Table of density and lattice parameter a for crystals with the antifluorite structure

For 12 crystals with the antifluorite structure, the density and lattice parameter a were calculated with PBE using VASP 6.6.1. The results are given in the table. The column of mean atomic masses follows from the formulas and requires no calculation of the crystals.

\begin{tabular}{lrrr}
\hline
crystal & mean atomic mass (u) & density (g/cm³) & a (Å) \\
\hline
Au2Ge & 156 & 12.9 & 6.22 \\
Ru2W & 129 & 12.4 & 5.91 \\
Ru2Mo & 99 & 9.7 & 5.88 \\
Y2Os & 123 & 7.9 & 6.77 \\
Cu2O & 48 & 6.9 & 5.17 \\
In2O & 82 & 6.2 & 6.41 \\
Sb2S & 92 & 5.8 & 6.81 \\
Y2Te & 102 & 5.5 & 7.18 \\
Si2Sn & 58 & 4.1 & 6.57 \\
Al2Te & 61 & 3.5 & 7.00 \\
Na2Zr & 46 & 2.1 & 7.55 \\
K2S & 37 & 1.8 & 7.47 \\
\hline
\end{tabular}

The largest lattice parameter a in the table is found for Na2Zr, with 7.55 Å. The smallest lattice parameter a is that of Cu2O, with 5.17 Å. The lattice parameter a tends to decrease as the density increases: crystals whose density is higher mostly have a smaller lattice parameter a. Although the density of Au2Ge (12.9 g/cm³) is higher than that of Cu2O (6.9 g/cm³), the lattice parameter a of Au2Ge (6.22 Å) is larger than that of Cu2O (5.17 Å). The slight overestimate of volumes that is usual for PBE leads to densities slightly below measured ones.